**Band gaps across crystals that contain sulfur, calculated values**

I ran SCAN0 calculations in VASP for 13 crystals that contain sulfur and collected their band gaps in the table below. The geometries come from an earlier relaxation with r2SCAN. Mean atomic mass is fixed by the formula, so it is not a result of these calculations.

```
crystal      structure  band gap (eV)  mean atomic mass (u)
ReTeS            F-43m          1.254                   115
GaInAu2S4          I-4          1.414                    88
Cu2AgSbS4        I-42m          1.462                    61
LiCu2SbS4        I-42m          2.019                    48
NaCu2SbS4        I-42m          2.168                    50
GaInAg2S4          I-4          2.712                    66
CdS        zinc blende          2.983                    72
MgHgS2           I-42d          3.084                    72
NaInS2           I-42d          3.971                    50
CuCSN           P6_3mc          4.141                    30
K2GaInS4           I-4          4.200                    49
Na2GaInS4          I-4          4.312                    45
Li2GaInS4          I-4          4.636                    41
```

Of all entries, Li2GaInS4 shows the largest band gap (4.636 eV), while ReTeS shows the smallest band gap (1.254 eV). The data show an inverse link between band gap and mean atomic mass, although some crystals may not follow it.

One exception is MgHgS2: its band gap is larger than that of LiCu2SbS4 (3.084 eV against 2.019 eV), yet its mean atomic mass is higher (72 u against 48 u). Taking only the 3 crystals that contain antimony, I get a mean band gap of 1.883 eV, compared with 3.271 eV for all other entries.